### Computed density of states near the Fermi level, mean nearest-neighbour distance and surface energy of films with (001) faces

The values in the table were obtained from PBEsol calculations in Quantum ESPRESSO and cover the density of states near the Fermi level, mean nearest-neighbour distance and surface energy of 10 films with (001) faces.

```
crystal	crystal structure	film	DOS within 0.2 eV of the Fermi level (states/eV per atom)	mean nearest-neighbour distance (Å)	surface energy (J/m²)
Ag(001)	fcc	8.2 Å	0.288	2.84	1.111
ZrN(001)	rock salt	6.8 Å	0.313	2.21	1.604
TiN(001)	rock salt	12.6 Å	0.350	2.06	1.463
WMo2Si2Ge4(001)	C2/m	18.7 Å	0.363	2.60	1.665
Al6Ni5Pd(001)	C2/m	12.3 Å	0.469	2.46	1.798
LaTe(001)	rock salt	6.4 Å	0.534	3.19	0.429
CuSe2(001)	Pa-3	6.0 Å	0.837	2.41	0.273
W2Mo(001)	Fmmm	6.7 Å	0.896	2.66	3.618
Ti2N(001)	rutile	7.5 Å	0.936	1.99	3.027
ReW2(001)	Fmmm	6.6 Å	1.001	2.64	3.651
```

Within this set, knowing the mean nearest-neighbour distance of a crystal said little about its surface energy. Although their mean nearest-neighbour distance was almost equal, at 2.60 Å for WMo2Si2Ge4(001) and 2.64 Å for ReW2(001), the surface energy differed clearly, with 1.665 J/m² for WMo2Si2Ge4(001) and 3.651 J/m² for ReW2(001).